We now look at 7 crystals of space group Cmm2 that contain nitrogen. Their density and band gap, as given below, come from PBEsol calculations carried out in VASP 6.6.1.

| crystal | density (g/cm³) | band gap (eV) |
|---|---|---|
| Al2In2Sb3N | 5.4 | 0.000 |
| AlGa3Sb2N2 | 5.7 | 0.000 |
| Sc5Al3N8 | 4.3 | 0.486 |
| Al3In5N8 | 5.9 | 0.626 |
| Sc5Al2InN8 | 4.9 | 0.903 |
| CaMg2CdI2N2 | 4.1 | 1.058 |
| Sc5In3N8 | 6.0 | 1.366 |

The highest density in the table belongs to Sc5In3N8 (6.0 g/cm³). The lowest density belongs to CaMg2CdI2N2 (4.1 g/cm³). In this table, the density and the band gap show no clear relation to each other. The 4 crystals that contain indium have a mean density of 5.6 g/cm³, while the others have a mean of 4.7 g/cm³.